The table below lists the formation energy and density of states near the Fermi level of 6 crystals of space group Pmma that contain tungsten, all calculated with PBE in VASP.

```
crystal  formation energy (eV/atom)  DOS within 0.2 eV of the Fermi level (states/eV per atom)
AgW                          0.6730                                                       0.73
LiW                          0.6328                                                       0.77
PtW                         -0.2407                                                       0.67
TiRu2W                      -0.2849                                                       0.60
IrW                         -0.3018                                                       0.62
WMoN2                       -0.3116                                                       0.44
```

Of all crystals in the table, AgW has the highest formation energy (0.6730 eV/atom) and WMoN2 the lowest formation energy (-0.3116 eV/atom). On the whole, the formation energy and the density of states near the Fermi level go up together: a higher formation energy tends to come with a higher density of states near the Fermi level. AgW and LiW go the other way. Although the formation energy of AgW (0.6730 eV/atom) is higher than that of LiW (0.6328 eV/atom), the density of states near the Fermi level of AgW (0.73 states/eV per atom) is lower than that of LiW (0.77 states/eV per atom).